Table 1 lists the substitution energy, maximum gap near the Fermi level and distance to the site's neighbours of 9 tellurium-doped crystals that contain phosphorus, calculated at the PBE level with VASP.

```
crystal      crystal structure                      defect  substitution energy (eV)  max. gap near the Fermi level (eV)  mean distance to neighbours (Å)
Al4SbAsP2                  R3m  Te-doped, cell of 32 atoms                       0.1                               0.658                           2.7073
Al3InSb2AsP               Pmm2  Te-doped, cell of 32 atoms                       0.7                               0.412                           2.8132
Ga2InAsP2                I-4m2  Te-doped, cell of 30 atoms                       0.9                               0.406                           2.7261
AlIn5P6                  P-4m2  Te-doped, cell of 24 atoms                       0.9                               0.513                           2.8923
Al6Sb2As3P                  Cm  Te-doped, cell of 36 atoms                       1.0                               0.853                           2.7584
Al2AsP                     R3m  Te-doped, cell of 28 atoms                       1.2                               1.399                           2.6917
Al4AsP3                    R3m  Te-doped, cell of 32 atoms                       1.5                               1.210                           2.6846
AlP                zinc blende  Te-doped, cell of 32 atoms                       1.5                               1.280                           2.7045
BP                    wurtzite  Te-doped, cell of 36 atoms                       3.8                               1.075                           2.2043
```

- Te-doped AlIn5P6 shows the largest distance to the site's neighbours in the set, 2.8923 Å, and Te-doped BP the smallest, 2.2043 Å.
- Crystals with a higher substitution energy tend to have a smaller distance to the site's neighbours.
- Exceptions do occur. Te-doped AlIn5P6 has a higher substitution energy than Te-doped Al4SbAsP2 (0.9 eV against 0.1 eV), yet its distance to the site's neighbours is larger (2.8923 Å against 2.7073 Å).
- Averaged over the 3 crystals that contain indium, the distance to the site's neighbours is 2.8105 Å. The remaining ones average 2.6251 Å.

For the neutral defects studied, energies are given relative to the pure elements, with which atoms are exchanged.